Each of the 8 crystals of space group Fm-3m that contain fluorine below appears with its Poisson's ratio, lattice parameter a and bulk modulus, computed with SevenNet-l3i5 in SevenNet 0.13.0.

\begin{tabular}{lrrr}
\hline
crystal & Poisson's ratio & a (Å) & bulk modulus (GPa) \\
\hline
K2MgZnF6 & 0.273 & 8.1836 & 70 \\
RbKMg2F6 & 0.235 & 8.1847 & 65 \\
KNaZn2F6 & 0.305 & 8.1859 & 73 \\
Na6Te2ClO8F & 0.300 & 10.8633 & 30 \\
Na6Se2ClO8F & 0.272 & 10.4975 & 37 \\
RbKCa2F6 & 0.259 & 9.0014 & 46 \\
HfZnF6 & 0.346 & 8.1097 & 87 \\
RbKCd2F6 & 0.319 & 8.9713 & 56 \\
\hline
\end{tabular}

The bulk modulus ranges from 30 GPa for Na6Te2ClO8F to 87 GPa for HfZnF6. Crystals with a larger lattice parameter a mostly have a lower bulk modulus. Compared with K2MgZnF6, KNaZn2F6 has the larger lattice parameter a (8.1859 Å against 8.1836 Å), but its bulk modulus, 73 GPa, is higher than the 70 GPa of K2MgZnF6. A mean bulk modulus of 77 GPa holds for the 3 crystals that contain zinc, against 47 GPa for all others.